The table lists the mean nearest-neighbour distance, density and formation energy of 13 crystals of space group Cm, as calculated with PBE in VASP.

\begin{tabular}{lrrr}
\hline
crystal & mean nearest-neighbour distance (Å) & density (g/cm³) & formation energy (eV/atom) \\
\hline
Si3Ge2Sn3 & 2.540 & 4.5 & 0.1835 \\
SiGe2PbTe5 & 2.720 & 5.7 & -0.0072 \\
Al3Ga3Bi2Sb3As & 2.625 & 5.3 & -0.1225 \\
Ti2SiGe3 & 2.490 & 5.2 & -0.1362 \\
AlIn2Sb2As & 2.665 & 5.0 & -0.1617 \\
AlIn3As4 & 2.578 & 5.0 & -0.2942 \\
Ir3Te5Se & 2.620 & 10.0 & -0.2967 \\
Ga2InP3 & 2.413 & 4.2 & -0.3237 \\
Zn3CdHg2Se3S3 & 2.486 & 5.8 & -0.4777 \\
Zn2Cd6Se5S3 & 2.538 & 5.0 & -0.6369 \\
Sc4AlInBN7 & 1.970 & 4.6 & -1.0387 \\
MgZn5O6 & 1.996 & 5.0 & -1.6443 \\
SiO2 & 1.620 & 1.7 & -2.8001 \\
\hline
\end{tabular}

Values of mean nearest-neighbour distance extend from 1.620 Å, calculated for SiO2, up to 2.720 Å, calculated for SiGe2PbTe5. A larger mean nearest-neighbour distance is in general accompanied by a higher formation energy. An exception is formed by AlIn2Sb2As and Si3Ge2Sn3: AlIn2Sb2As has the larger mean nearest-neighbour distance (2.665 Å against 2.540 Å), yet its formation energy is lower (-0.1617 eV/atom against 0.1835 eV/atom). A similar exception is presented by Ir3Te5Se in comparison with Ti2SiGe3. Although a larger mean nearest-neighbour distance is computed for Ir3Te5Se (2.620 Å, against 2.490 Å for Ti2SiGe3), a formation energy of -0.2967 eV/atom is obtained, which is lower than the value of -0.1362 eV/atom for Ti2SiGe3.

With PBE, volumes are usually overestimated slightly, and densities are therefore slightly underestimated. These results do not indicate whether every crystal listed can be made, and some of the crystals exist only on paper.